Band gaps of crystals of three elements

We calculate the band gaps of 18 crystals of three elements with PW91, running ABINIT 10.8.3, and collect the results in this table. We take the crystal structures from relaxations carried out with PBEsol. The mean atomic mass column needs only the formula of each crystal, not a calculation.

```
crystal,structure,band gap (eV),mean atomic mass (u)
Li7SbO6,R3,3.800,19
Na4SiO4,P-1,3.398,20
Ti3SiO8,P2/m,1.564,25
ScGa2N3,P3m1,2.084,38
ZrGeO4,I-4m2,3.075,38
KSbO3,R-3,2.988,42
LiBiO3,R-3,1.252,53
NbMoN2,P-6m2,0.000,54
ZrSiGe,F222,0.000,64
MgZn2Ag,Heusler,0.000,66
Zr2HfN3,P-3m1,0.000,67
Zr2PbO3,P-6m2,0.000,73
CsNaSe,P4/nmm,1.452,78
NaAuSe,P4/nmm,0.000,100
Au2GeO2,C2/c,0.832,100
ZnCdTe2,R3m,0.772,108
Cd2PbTe3,Imm2,1.185,136
TaNb2W,F-43m,0.000,138
```

Crystals with a larger band gap mostly have a lower mean atomic mass. Compare Cd2PbTe3 with NbMoN2: Cd2PbTe3 has a larger band gap (1.185 eV against 0.000 eV), and still its mean atomic mass is higher (136 u against 54 u). One more exception comes from Au2GeO2 and ZrSiGe. Although Au2GeO2 has the larger band gap, 0.832 eV compared with 0.000 eV, its mean atomic mass of 100 u is higher than the 64 u of ZrSiGe. The mean band gap is 2.114 eV among the 8 crystals that contain oxygen and 0.549 eV among the others.